### Crystals of two elements: Fermi velocity, volume per atom and density

Calculations with vdW-DF-cx in VASP give the Fermi velocity, volume per atom and density for the 8 crystals of two elements in the table below. Unlike the other columns, the mean atomic mass needs no calculation of this kind, since the formula alone fixes it.

| crystal | mean Fermi velocity (×10⁵ m/s) | mean atomic mass (u) | volume per atom (Å³) | density (g/cm³) |
|---|---|---|---|---|
| NbTe2 (R3m) | 2.46 | 116.04 | 25.9 | 7.44 |
| NbSe2 (R3m) | 2.53 | 83.62 | 21.5 | 6.47 |
| Al2Cu (antifluorite) | 11.45 | 39.17 | 15.8 | 4.11 |
| Pt2W (Immm) | 5.62 | 191.33 | 15.1 | 21.06 |
| TiCu (CsCl type) | 2.87 | 55.71 | 14.2 | 6.53 |
| Cu3Sn (I4/mmm) | 9.77 | 77.34 | 14.0 | 9.19 |
| NbO2 (R3m) | 2.15 | 41.63 | 12.7 | 5.46 |
| WN (NiAs type) | 4.41 | 98.92 | 10.1 | 16.20 |

Crystals with a higher density mostly have a higher mean atomic mass as well. TiCu and NbSe2 go against this. Although TiCu has the higher density of the two (6.53 g/cm³ and 6.47 g/cm³), its mean atomic mass of 55.71 u is lower than the 83.62 u of NbSe2. The density is highest for Pt2W, at 21.06 g/cm³, and lowest for Al2Cu, at 4.11 g/cm³.